## How films that contain iodine compare in minimum direct gap, ionisation energy and electron affinity

None of the numbers below were measured. The minimum direct gap, ionisation energy and electron affinity of these 8 films that contain iodine were calculated with LDA in CP2K. The crystal structures were relaxed beforehand with PBE, a different method from the one used for these values.

| crystal | crystal structure | film | minimum direct gap (eV) | ionisation energy (eV) | electron affinity (eV) |
|---|---|---|---|---|---|
| Cs2SnI6(111) | Fm-3m | 20.9 Å | 0.166 | 5.89 | 5.73 |
| KIO4(001) | I4_1/a | 13.0 Å | 2.554 | 7.88 | 5.33 |
| Bi4AsTe4I(010) | C2/m | 8.7 Å | 0.412 | 5.13 | 4.83 |
| Cu2HgI4(101) | I-42m | 16.7 Å | 0.774 | 5.40 | 4.63 |
| NaAlAsI(110) | Fmmm | 8.8 Å | 0.600 | 4.50 | 3.91 |
| Tl3ICl2(11-20) | P-6m2 | 9.2 Å | 2.416 | 5.58 | 3.16 |
| CsTlICl(110) | P4mm | 10.6 Å | 2.778 | 5.24 | 2.47 |
| Cs6IClO2(11-20) | P-6m2 | 8.1 Å | 1.148 | 2.59 | 1.44 |

Crystals with a larger electron affinity tend to have a higher ionisation energy as well, though not in every case. Bi4AsTe4I(010) and Tl3ICl2(11-20) go against this trend. Bi4AsTe4I(010) has the larger electron affinity (4.83 eV against 3.16 eV), yet its ionisation energy is lower, at 5.13 eV against 5.58 eV.

No crystal in the table exceeds the ionisation energy of KIO4(001), at 7.88 eV, and none falls below that of Cs6IClO2(11-20), at 2.59 eV. The 3 crystals that contain chlorine have a mean ionisation energy of 4.47 eV, compared with 5.76 eV for the rest.